The table below lists the elastic constant C12, elastic constant C13 and elastic constant C33 of 8 crystals that contain gold, all calculated with PBEsol in VASP 6.6.1.

```
crystal            C12 (GPa)  C13 (GPa)  C33 (GPa)
Au2Sn (I4/mmm)          98.3      98.78      202.4
ScAu4 (I4/m)           130.8     136.07      201.0
AuHg (NiAs type)        85.3      65.22      198.1
InAg2Au (P4/mmm)       119.0      98.12      135.4
SrAuSb (P6_3/mmc)       61.9      23.57       60.4
RbAuTe (P6_3/mmc)       51.3      10.95       30.7
KAuTe (P6_3/mmc)        50.0      10.49       27.3
NaAuTe (P6_3/mmc)       71.2      12.57       25.3
```

As a general tendency, where the elastic constant C13 is higher, the elastic constant C12 is higher too. This does not hold for every pair. Although the elastic constant C13 of Au2Sn (98.78 GPa) is higher than that of InAg2Au (98.12 GPa), the elastic constant C12 of Au2Sn is lower: 98.3 GPa against 119.0 GPa.